Worked example: volume per atom, maximum atomic spin moment and formation energy of crystals of space group I-42d

For this exercise we calculated the volume per atom, maximum atomic spin moment and formation energy of 10 crystals of space group I-42d with PBE+U, using VASP, and collected the results in the table. No calculation is behind the mean atomic mass. The formula of each crystal determines it.

| crystal | volume per atom (Å³) | max. spin moment of an atom (μB) | formation energy (eV/atom) | mean atomic mass (u) |
|---|---|---|---|---|
| Rb5Fe2NiO6 | 20.4 | 3.58 | −1.41 | 50 |
| Cs5MnFe2O6 | 23.7 | 4.32 | −1.54 | 66 |
| Rb5MnFe2O6 | 21.0 | 4.33 | −1.55 | 49 |
| CsRb4Fe3O6 | 21.3 | 4.12 | −1.56 | 53 |
| Cs2Rb3Fe3O6 | 21.8 | 4.11 | −1.56 | 56 |
| K5MnFe2O6 | 19.0 | 4.31 | −1.60 | 33 |
| Cs5Mn3O6 | 24.2 | 4.43 | −1.61 | 66 |
| Rb5Mn3O6 | 21.4 | 4.44 | −1.62 | 49 |
| EuGd2Se4 | 25.4 | 6.87 | −2.16 | 112 |
| MnCr2F12 | 15.4 | 4.62 | −2.47 | 26 |

Compare the formation energy with the maximum atomic spin moment: where the first is higher, the second is usually smaller. A counterexample is found in Cs5MnFe2O6 and Cs2Rb3Fe3O6: −1.54 eV/atom against −1.56 eV/atom in formation energy, so Cs5MnFe2O6 has the higher formation energy, but 4.32 μB against 4.11 μB in maximum atomic spin moment, so its maximum atomic spin moment is larger. Rb5MnFe2O6 and K5MnFe2O6 likewise do not follow the pattern, because Rb5MnFe2O6 combines the higher formation energy (−1.55 eV/atom versus −1.60 eV/atom) with a maximum atomic spin moment that is larger (4.33 μB versus 4.31 μB). Along K5MnFe2O6 −1.60 eV/atom, Rb5MnFe2O6 −1.55 eV/atom, Cs5MnFe2O6 −1.54 eV/atom, where a single element is replaced by the next one down its group, the formation energy increases steadily.